This table gives mean nearest-neighbour distance and surface energy for 15 films with (110) faces. The values are not measured. They were calculated with PET-OMat-S, using UPET.

```
crystal	crystal structure	film	mean nearest-neighbour distance (Å)	surface energy (J/m²)
HfRu(110)	CsCl type	11.4 Å	2.748	2.18
Ba2CaOsO6(110)	Fm-3m	11.9 Å	2.146	0.88
BPC2(110)	P222_1	8.6 Å	1.642	1.66
PtRu(110)	P4/mmm	9.5 Å	2.670	2.42
BeSe(110)	zinc blende	20.1 Å	2.219	0.49
HfCoSi(110)	half-Heusler	10.2 Å	2.412	1.59
Al3NiRhIr(110)	P4mm	8.4 Å	2.518	1.66
Al2RhOs(110)	Heusler	8.4 Å	2.571	2.18
CoCu3(110)	Fm-3m	4.1 Å	2.445	1.56
MoC(110)	zinc blende	9.9 Å	1.986	1.44
InAgS2(110)	I-42d	4.2 Å	2.439	0.28
InTe(110)	rock salt	15.6 Å	3.080	0.24
Nb3ZnNi(110)	I4mm	4.7 Å	2.567	1.69
AlCuSe2(110)	I-42d	3.9 Å	2.356	0.29
In2AgSn(110)	P4/mmm	9.4 Å	3.025	0.35
```

For these crystals, the surface energy and the mean nearest-neighbour distance are not related in any obvious way. The largest mean nearest-neighbour distance in the table belongs to InTe(110) (3.080 Å), and the smallest to BPC2(110) (1.642 Å). Compare BPC2(110) and Nb3ZnNi(110). Their surface energies are close, 1.66 J/m² against 1.69 J/m². Their mean nearest-neighbour distances are not: 1.642 Å against 2.567 Å.